## Data brief on crystals that contain oxygen: band gaps

This brief covers 10 crystals that contain oxygen. The band gaps in the table come from my PBE calculations in Quantum ESPRESSO. I used structures that had already been relaxed with PBEsol. The mean atomic mass needs no calculation. It is fixed by the formula.

| crystal | mean atomic mass (u) | band gap (eV) |
|---|---|---|
| Mg2AgBiO4 (Pmc2_1) | 53.7 | 0.000 |
| CdPdO3 (Cc) | 53.4 | 0.000 |
| KLaHfBiO6 (F-43m) | 66.1 | 0.000 |
| LaScTiBiO6 (Pm) | 53.7 | 0.000 |
| ZrSnO3 (cubic perovskite) | 51.6 | 1.781 |
| TaNbO5 (Pm) | 50.6 | 1.810 |
| NaZr2BiO6 (P4/mmm) | 51.0 | 1.940 |
| Mg2TiGeO6 (R3) | 26.5 | 3.162 |
| La2AlGaO6 (P4/mbm) | 47.1 | 3.576 |
| Zr3HfO8 (Pmm2) | 48.3 | 4.188 |

Crystals with a higher mean atomic mass mostly have a smaller band gap, though not in every case. I note an exception in Zr3HfO8 and Mg2TiGeO6. The mean atomic mass is 48.3 u for Zr3HfO8 and 26.5 u for Mg2TiGeO6, and the band gap is 4.188 eV and 3.162 eV, so the band gap of Zr3HfO8 is larger.